### Computed shear modulus, elastic constant C11 and Poisson's ratio for crystals of three elements

In this table, 17 crystals of three elements appear with their shear modulus, elastic constant C11 and Poisson's ratio. None of the numbers were measured. All were calculated with SevenNet-l3i5 in SevenNet.

```
crystal     structure  shear modulus (GPa)  C11 (GPa)  Poisson's ratio
CdSiAs2         I-42d                19.70         78           0.3455
ZnCuS2           P3m1                19.07        102           0.3846
Al2SbP          P-4m2                29.63        103           0.2935
HfGeSe4        I4_1/a                22.11        103           0.3593
Y2ZnPt         P4/mmm                22.28        115           0.3764
RbBiO2           R-3m                31.08        124           0.2913
TlFeCo2       Heusler                24.47        125           0.3998
MgSc3O          Pm-3m                37.27        139           0.3357
ZrAlCu2       Heusler                27.99        161           0.4024
Mn2CoO3         P-3m1                55.23        209           0.3257
V2ZnAl         P4/mmm                39.10        232           0.3896
NbFeSb   half-Heusler                63.95        283           0.3355
BSbO4        I4_1/amd               115.61        340           0.2382
ZnCuO2         P4/mmm                53.25        343           0.3568
TiCrN2         P4/mmm                87.16        345           0.3238
Hf2CO            R-3m                74.39        349           0.3342
HfTa2C3        I4/mmm               163.40        495           0.2601
```

The highest elastic constant C11 in the table belongs to HfTa2C3, at 495 GPa, and the lowest to CdSiAs2, at 78 GPa. Sorting by shear modulus brings out a trend: the elastic constant C11 is mostly higher where the shear modulus is higher, even if not in every case.

Against this tendency, Al2SbP has a higher shear modulus than TlFeCo2 (29.63 GPa against 24.47 GPa) but a lower elastic constant C11 (103 GPa against 125 GPa). The 3 crystals that contain hafnium have a mean elastic constant C11 of 316 GPa. For the others, the mean is 193 GPa.